For 9 crystals that contain tin, the refractive index at 589 nm and band gap listed here come from calculations with r2SCAN, carried out in VASP 6.6.1. The mean atomic mass does not come from the calculations at all but simply from the composition in the formula.

| crystal | refractive index at 589 nm | mean atomic mass (u) | band gap (eV) |
|---|---|---|---|
| Si5SnN8 (Pm) | 2.103 | 27 | 3.56 |
| SiSn6O8 (F-43m) | 2.554 | 58 | 1.73 |
| Ca12Si3SnO4 (Im-3m) | 2.975 | 37 | 0.17 |
| CoNi6Sn (P4/mmm) | 2.219 | 66 | 0.00 |
| Pd3Sn (Cu3Au type) | 3.047 | 109 | 0.00 |
| SiSnAs2 (I-42d) | 3.976 | 74 | 0.00 |
| Au5Sn (R32) | 1.708 | 184 | 0.00 |
| GeSnP2 (I-42d) | 3.238 | 63 | 0.00 |
| Cu5Sn (R32) | 1.486 | 73 | 0.00 |

No consistent relation between the band gap and the refractive index at 589 nm emerges from these values. Cu5Sn has the lowest refractive index at 589 nm in the table (1.486), and SiSnAs2 the highest (3.976).